# Maximum atomic spin moment, volume per atom and density of crystals of space group Fm-3m: calculated values

The table below lists the maximum atomic spin moment, volume per atom and density of 9 crystals of space group Fm-3m, as they were calculated with r2SCAN in VASP. Whether every one of these crystals could be made was not settled by such calculations. Some were known only on paper.

| crystal | max. spin moment of an atom (μB) | volume per atom (Å³) | density (g/cm³) |
|---|---|---|---|
| Ni7Cu | 0.718 | 10.616 | 9.28 |
| Ni7W | 0.882 | 11.130 | 11.09 |
| ZrRuPb2O6 | 1.443 | 13.294 | 8.78 |
| Ca2GaOsO6 | 2.089 | 11.617 | 6.23 |
| K3MoI6 | 2.517 | 45.305 | 3.57 |
| Rb2KCrF6 | 2.845 | 17.097 | 3.65 |
| Cs2CoF6 | 3.451 | 19.632 | 4.12 |
| K2CoF6 | 3.456 | 14.841 | 3.12 |
| La2AlFeO6 | 4.108 | 11.416 | 6.64 |

The maximum atomic spin moment ranged from 0.718 μB for Ni7Cu to 4.108 μB for La2AlFeO6. As a tendency, the maximum atomic spin moment decreased across the table as the density increased. This did not hold for La2AlFeO6 and K3MoI6. The density of La2AlFeO6 was higher (6.64 g/cm³ against 3.57 g/cm³), while its maximum atomic spin moment was larger (4.108 μB against 2.517 μB).